Results for crystals of space group R3m: band gaps

The following table holds band gaps of 8 crystals of space group R3m, as computed with TASK in VASP. The structures come from an earlier relaxation with r2SCAN, a different method from the one used here. Mean atomic mass needs no calculation. The formula fixes it.

```
crystal     band gap (eV)  mean atomic mass (u)
Al7As3P4            2.117                  38.4
Sc2In2BN5           1.722                  40.0
AlIn3As2P2          1.557                  72.9
AlInAs2             1.784                  72.9
CaInAsSe            1.306                  77.2
In7As3P4            1.009                  82.3
InPbAsSe            1.325                 119.0
AlInBi2             0.000                 139.9
```

- Al7As3P4 has the largest band gap in the table, at 2.117 eV, and AlInBi2 the smallest, at 0.000 eV.
- The table shows the mean atomic mass mostly running against the band gap: larger band gap, lower mean atomic mass.
- AlInAs2 and Sc2In2BN5 do not fit the tendency. With the larger band gap (1.784 eV against 1.722 eV), AlInAs2 still has the higher mean atomic mass (72.9 u against 40.0 u).